With PBE in SIESTA 5.4.2, the band gaps were calculated for 9 crystals of space group P2_1/c. The table collects the results. The geometries come from an earlier relaxation with PBEsol. Of the listed quantities, only the mean atomic mass is not a calculated result, since the formula fixes it.

| crystal | band gap (eV) | mean atomic mass (u) |
|---|---|---|
| TiSnPb2O6 | 1.55 | 67.7 |
| La2ZrPbO6 | 1.12 | 67.2 |
| PtI2 | 0.95 | 149.6 |
| ZrS2 | 0.51 | 51.8 |
| HfSe2 | 0.50 | 112.1 |
| Al9Pt2 | 0.00 | 57.5 |
| HfVO4 | 0.00 | 48.9 |
| NbVO4 | 0.00 | 34.6 |
| VRuO4 | 0.00 | 36.0 |

On the whole, mean atomic mass follows band gap: where the band gap is larger, the mean atomic mass tends to be higher. Against this tendency, TiSnPb2O6 has a larger band gap than PtI2 (1.55 eV against 0.95 eV) but a lower mean atomic mass (67.7 u against 149.6 u). Averaged over the 3 crystals that contain vanadium, the band gap is 0.00 eV, against 0.77 eV for the rest.